I used SIESTA 5.4.2 with optB88-vdW to calculate the volume per atom and minimum direct gap of the 16 crystals that contain cadmium in this table.

| crystal | volume per atom (Å³) | minimum direct gap (eV) |
|---|---|---|
| MgCdHF3 (Cmcm) | 12.6 | 4.72 |
| ZnCd2Cl6 (C2/m) | 23.1 | 3.76 |
| CdCO3 (R-3c) | 11.8 | 3.68 |
| CdCl2 (R-3m) | 25.1 | 3.46 |
| Zn2CdGeO4 (Pm) | 13.2 | 1.84 |
| ZnCdH2F2 (Cmmm) | 12.2 | 1.67 |
| CdZnS2 (P-3m1) | 21.9 | 1.23 |
| CdS (wurtzite) | 26.0 | 1.14 |
| GaCdS2Cl (P2/m) | 23.6 | 0.75 |
| Be2CdHgS4 (P3m1) | 19.9 | 0.72 |
| CdSe (P4_2/mnm) | 31.2 | 0.63 |
| ZnCdSe2 (P3m1) | 27.0 | 0.62 |
| ZnCdSeS (R3m) | 24.9 | 0.57 |
| Cd6Se5S (Cm) | 29.3 | 0.54 |
| CdHgS2 (P3m1) | 26.8 | 0.26 |
| Zn2Cd3HgSe6 (P3m1) | 27.9 | 0.18 |

CdSe has the largest volume per atom in the table, 31.2 Å³, and CdCO3 has the smallest volume per atom, 11.8 Å³. Sorting by volume per atom roughly reverses the order by minimum direct gap, since larger volumes per atom tend to come with smaller minimum direct gaps. CdCl2 and Be2CdHgS4 go against this. CdCl2 has the larger volume per atom of the two, 25.1 Å³ compared with 19.9 Å³, but its minimum direct gap, 3.46 eV, is larger than the 0.72 eV of Be2CdHgS4. I split the table: the 5 crystals that contain selenium average 28.1 Å³ in volume per atom, the remaining ones 19.7 Å³. The volume per atom is almost equal for CdCl2 and ZnCdSeS, 25.1 Å³ against 24.9 Å³, yet the minimum direct gap differs clearly, 3.46 eV against 0.57 eV.